The table we put together listed the density, formation energy and volume per atom of 10 crystals that contain scandium, all calculated with r2SCAN+D3(BJ) in VASP 6.6.1.

```
crystal         structure  density (g/cm³)  formation energy (eV/atom)  volume per atom (Å³)
ScInTe3              P3m1            5.193                       −0.72                  34.7
ScHO2              Cmc2_1            3.093                       −2.86                  10.5
Sc2Te2S              R-3m            4.835                       −1.64                  25.9
ScB7N8              P-6m2            2.453                       −0.40                   9.8
ScIn2Sb2As          P-6m2            4.854                       −0.34                  33.8
ScIn2Bi2As          P-6m2            6.068                       −0.28                  35.0
Sc2BiSbTe6             Pm            6.232                       −0.81                  31.6
Sc3SbTe4Se2            Pm            5.397                       −1.24                  28.5
ScAlCl6                R3            2.487                       −2.14                  23.8
Sc4Sb3AsTe4Se8        R3m            5.493                       −0.90                  26.6
```

When we lined up density against volume per atom, the crystals with a higher density mostly had a larger volume per atom too, though not in every case. Take Sc4Sb3AsTe4Se8 and ScIn2Sb2As. Sc4Sb3AsTe4Se8 had a higher density (5.493 g/cm³ vs. 4.854 g/cm³) but a smaller volume per atom (26.6 Å³ vs. 33.8 Å³), which went against the trend. The rule we used was density = mean atomic mass / volume per atom. With u and Å³ as units, we multiplied by 1.6605 to get g/cm³. ScB7N8 had a density of 2.453 g/cm³ and ScAlCl6 one of 2.487 g/cm³, nearly equal, yet the volume per atom of ScB7N8 was 9.8 Å³ and that of ScAlCl6 was 23.8 Å³. For volume per atom, the range ran from 9.8 Å³ for ScB7N8 up to 35.0 Å³ for ScIn2Bi2As.